Calculated volume per atom, formation energy and net spin moment per atom outside the frozen 4f shells for crystals of space group Imma

This table gives 6 crystals of space group Imma with their volume per atom, formation energy and net spin moment per atom outside the frozen 4f shells, calculated in VASP with PBE. Mean atomic mass is not a calculated result. It follows from the formula.

```
crystal,volume per atom (Å³),formation energy (eV/atom),"net moment per atom, without frozen 4f (μB)",mean atomic mass (u)
DyFe3B,14.24,-0.149,0.98,68.17
LaPr2Mn5Ge,21.41,0.179,1.78,85.34
Pr3GaCo5,18.70,0.009,0.59,87.46
Pr3Ni4PdSi,18.54,-0.490,0.00,88.00
Tb3Co5Si,16.32,-0.222,0.26,88.84
Tb3GaNi5,16.87,-0.431,0.00,93.33
```

Crystals with a higher formation energy mostly have a larger net spin moment per atom outside the frozen 4f shells, with some exceptions. Compare Pr3GaCo5 and DyFe3B. Pr3GaCo5 has a higher formation energy (0.009 eV/atom vs -0.149 eV/atom), but its net spin moment per atom outside the frozen 4f shells is smaller: 0.59 μB vs 0.98 μB.